Here you'll find 11 crystals that contain selenium. For each, the density and band gap were calculated with HISS in the unnamed code.

| crystal | density (g/cm³) | band gap (eV) |
|---|---|---|
| ZnAl2Se4 (I-42m) | 4.3 | 3.62 |
| BaSe3 (P-42_1m) | 5.4 | 2.33 |
| NiWSe4 (P2/c) | 8.3 | 0.00 |
| Cu2HgSiSe4 (I-42m) | 6.2 | 1.51 |
| MgHg4Se5 (I-4m2) | 7.2 | 0.75 |
| ZnCu2GeSe4 (I-42m) | 5.5 | 1.42 |
| Mg4TeSe3 (Pm-3m) | 4.4 | 2.44 |
| Ga2Cu2Se3S (C2) | 5.3 | 2.18 |
| Sn2Se3S (Fmm2) | 5.6 | 0.00 |
| SrCuSeF (P4/nmm) | 5.6 | 2.95 |
| Cu2HgSiSe2S2 (Fmm2) | 5.7 | 1.91 |

The density ranges from 4.3 g/cm³ for ZnAl2Se4 up to 8.3 g/cm³ for NiWSe4. In most cases, the crystals with a higher density show a smaller band gap. SrCuSeF doesn't follow this tendency: its density is higher than that of Ga2Cu2Se3S (5.6 g/cm³ against 5.3 g/cm³), yet its band gap is larger (2.95 eV against 2.18 eV). With a density of 5.6 g/cm³ for Sn2Se3S and 5.7 g/cm³ for Cu2HgSiSe2S2, the two are almost level, yet their values of band gap differ clearly, at 0.00 eV and 1.91 eV.